# Sulfur-doped crystals that contain nitrogen: maximum gap near the Fermi level and substitution energy

For 9 sulfur-doped crystals that contain nitrogen, I calculated the maximum gap near the Fermi level and substitution energy with PBE in the unnamed code. The results are in the table below.

```
crystal     crystal structure                     defect  max. gap near the Fermi level (eV)  substitution energy (eV)
YSc5In2N8                 R3m  S-doped, cell of 48 atoms                                0.68                      0.57
YSc2InN4                I-4m2  S-doped, cell of 32 atoms                                0.66                      1.02
Al3GaIn2N6               P3m1  S-doped, cell of 36 atoms                                0.69                      1.53
Ge3N4                   Fd-3m  S-doped, cell of 28 atoms                                0.53                      2.16
MgZnSi2N4                P2_1  S-doped, cell of 32 atoms                                2.91                      3.32
Si2GeN4                  Imma  S-doped, cell of 28 atoms                                1.04                      3.41
Si3Ge3N8                  P-6  S-doped, cell of 42 atoms                                2.05                      3.90
Si2N2O                 Cmc2_1  S-doped, cell of 40 atoms                                2.88                      4.86
Si3N4                    P31c  S-doped, cell of 28 atoms                                2.36                      4.87
```

There is a general tendency for the substitution energy to be higher where the maximum gap near the Fermi level is larger. An exception can be seen in S-doped YSc5In2N8, whose maximum gap near the Fermi level (0.68 eV) is larger than that of S-doped Ge3N4 (0.53 eV), while its substitution energy (0.57 eV) is lower than that of S-doped Ge3N4 (2.16 eV).

Comparing S-doped MgZnSi2N4 with S-doped Si3Ge3N8 gives a further counterexample: the maximum gap near the Fermi level is 2.91 eV for S-doped MgZnSi2N4 and 2.05 eV for S-doped Si3Ge3N8, whereas the substitution energy is 3.32 eV for S-doped MgZnSi2N4 and 3.90 eV for S-doped Si3Ge3N8, so the substitution energy of S-doped MgZnSi2N4 is lower despite its larger maximum gap near the Fermi level. In the table, S-doped Si3N4 has the highest substitution energy and S-doped YSc5In2N8 the lowest substitution energy, with values of 4.87 eV and 0.57 eV respectively. For clarity, the defects carry no charge, and the energies assume that atoms are exchanged with the pure elements.